Calculations with LDA in GPAW 26.7.0 supply the density of states near the Fermi level and Fermi velocity of 14 crystals of space group R3m, and the table collects the results. The structures used here were not relaxed with the same method but had been relaxed beforehand with PBE. The column for mean atomic mass stands apart from the rest, because it is determined by the formula rather than obtained from the calculations.

```
crystal   mean atomic mass (u)  DOS within 0.2 eV of the Fermi level (states/eV per atom)  mean Fermi velocity (×10⁵ m/s)
NbGe2B                    62.2                                                      0.339                            6.43
Si2GeC                    35.2                                                      0.208                            6.10
SiPb3                    162.4                                                      0.296                            5.61
CdSnTeSe                 109.4                                                      0.173                            4.98
TiTaSiC                   67.2                                                      0.594                            4.32
HgPbBiAs                 172.9                                                      0.495                            4.17
TiMoN                     52.6                                                      0.582                            3.60
HgGeBiAs                 139.3                                                      0.573                            3.45
WSiC2                     59.0                                                      0.396                            3.36
NbSiC2                    36.3                                                      0.472                            3.33
HfTiC                     79.5                                                      0.604                            3.14
TiMoGe                    72.1                                                      0.980                            2.93
TiMoC                     51.9                                                      0.745                            2.55
VGe2B                     51.8                                                      0.938                            2.20
```

The two ends of the table in density of states near the Fermi level are TiMoGe, with 0.980 states/eV per atom, and CdSnTeSe, with 0.173 states/eV per atom, the former having the highest density of states near the Fermi level and the latter the lowest density of states near the Fermi level. On the whole, the Fermi velocity and the density of states near the Fermi level move in opposite directions: where the Fermi velocity is higher, the density of states near the Fermi level is mostly lower, with some exceptions.

TiTaSiC and WSiC2 run against this tendency. TiTaSiC has the higher Fermi velocity (4.32 ×10⁵ m/s against 3.36 ×10⁵ m/s), while its density of states near the Fermi level of 0.594 states/eV per atom is higher than the 0.396 states/eV per atom of WSiC2. Likewise, NbGe2B has a higher Fermi velocity than CdSnTeSe, at 6.43 ×10⁵ m/s compared with 4.98 ×10⁵ m/s, and yet the density of states near the Fermi level of NbGe2B (0.339 states/eV per atom) is higher than that of CdSnTeSe (0.173 states/eV per atom). If we separate out the 3 crystals that contain molybdenum, their mean density of states near the Fermi level is 0.769 states/eV per atom, while the others average 0.463 states/eV per atom.